### Lattice parameter a and Fermi velocity across crystals with the fcc structure

This entry collects lattice parameter a and Fermi velocity of 18 crystals with the fcc structure. We calculated everything with LDA, using Quantum ESPRESSO 7.5.

```
crystal	a (Å)	mean Fermi velocity (×10⁵ m/s)
Co	3.43	3.85
Mg	4.43	11.56
Ta	4.14	5.89
Ru	3.75	7.08
Pb	4.87	14.59
Pd	3.84	3.06
Cu	3.52	11.11
In	4.61	15.10
Sb	4.69	13.99
Mo	3.93	5.84
Fe	3.37	3.94
Y	4.90	3.94
Zr	4.42	5.32
Rh	3.76	6.42
Ir	3.81	8.16
Re	3.86	7.57
La	5.05	4.94
Hf	4.37	5.04
```

The lattice parameter a of La is largest in the table at 5.05 Å, while that of Fe is smallest at 3.37 Å. Lattice parameter a and Fermi velocity look unrelated in this set, at least as far as we can tell from the table.